**Crystals of space group P2/m that contain tungsten: calculated formation energy, density and mean nearest-neighbour distance**

Using VASP 6.6.1 with PBEsol, we obtained the formation energy, density and mean nearest-neighbour distance of 16 crystals of space group P2/m that contain tungsten, listed below. Mean atomic masses are taken from the chemical formulas rather than from the calculations.

| crystal | formation energy (eV/atom) | density (g/cm³) | mean atomic mass (u) | mean nearest-neighbour distance (Å) |
|---|---|---|---|---|
| Ti3WO8 | −2.84 | 5.953 | 38.0 | 1.941 |
| CrWMoO9 | −1.80 | 4.634 | 39.6 | 1.846 |
| Ru3WO8 | −1.38 | 8.043 | 51.3 | 1.933 |
| WGe4SnO8 | −1.39 | 6.301 | 51.5 | 1.964 |
| HfTiW2O8 | −2.57 | 8.837 | 60.2 | 1.986 |
| HfNbW2O8 | −2.44 | 9.144 | 63.9 | 1.993 |
| WMo3N4 | −0.58 | 11.127 | 66.0 | 2.159 |
| Hf3WO8 | −3.10 | 9.688 | 70.6 | 2.043 |
| HfW3O8 | −2.26 | 10.388 | 71.5 | 1.984 |
| W3MoSi8 | −0.49 | 9.035 | 72.7 | 2.591 |
| ZrHf2WN4 | −1.51 | 12.914 | 86.0 | 2.213 |
| Nb3W | −0.03 | 11.357 | 115.6 | 2.775 |
| TaPt2WTe8 | −0.13 | 9.546 | 148.0 | 2.701 |
| TaW6Mo | −0.04 | 18.053 | 172.5 | 2.720 |
| TaW7 | −0.05 | 19.148 | 183.5 | 2.728 |
| ReW3 | 0.06 | 19.833 | 184.4 | 2.708 |

Crystals with a higher formation energy tend to have a higher mean atomic mass as well. Compare CrWMoO9 and Hf3WO8: the formation energy is higher for CrWMoO9 (−1.80 eV/atom against −3.10 eV/atom), while the mean atomic mass of CrWMoO9 is lower (39.6 u against 70.6 u). In this set, the formation energy spans −3.10 eV/atom (Hf3WO8) to 0.06 eV/atom (ReW3).